## Elastic constant C11, Poisson's ratio and lattice parameter a across crystals with the cubic perovskite structure

Here we have 9 crystals with the cubic perovskite structure, and for each one the table lists the elastic constant C11, Poisson's ratio and lattice parameter a, all calculated with r2SCAN in the unnamed code.

\begin{tabular}{lrrr}
\hline
crystal & C11 (GPa) & Poisson's ratio & a (Å) \\
\hline
RbPbI3 & 40.51 & 0.3081 & 6.33 \\
RbSnI3 & 41.88 & 0.2963 & 6.23 \\
RbGeI3 & 46.18 & 0.2533 & 5.89 \\
CsSnBr3 & 50.57 & 0.3051 & 5.84 \\
CsSnCl3 & 57.37 & 0.3141 & 5.58 \\
BaRuO3 & 326.84 & 0.2524 & 4.02 \\
AlBiO3 & 348.72 & 0.2439 & 3.76 \\
YAlO3 & 408.94 & 0.2174 & 3.68 \\
AlInO3 & 322.89 & 0.2864 & 3.67 \\
\hline
\end{tabular}

Most of the time, the crystal with the higher Poisson's ratio is the one with the lower elastic constant C11. Not every pair fits. With 0.3141, CsSnCl3 has a higher Poisson's ratio than RbSnI3 (0.2963), and still its elastic constant C11 of 57.37 GPa is higher than that of RbSnI3, 41.88 GPa.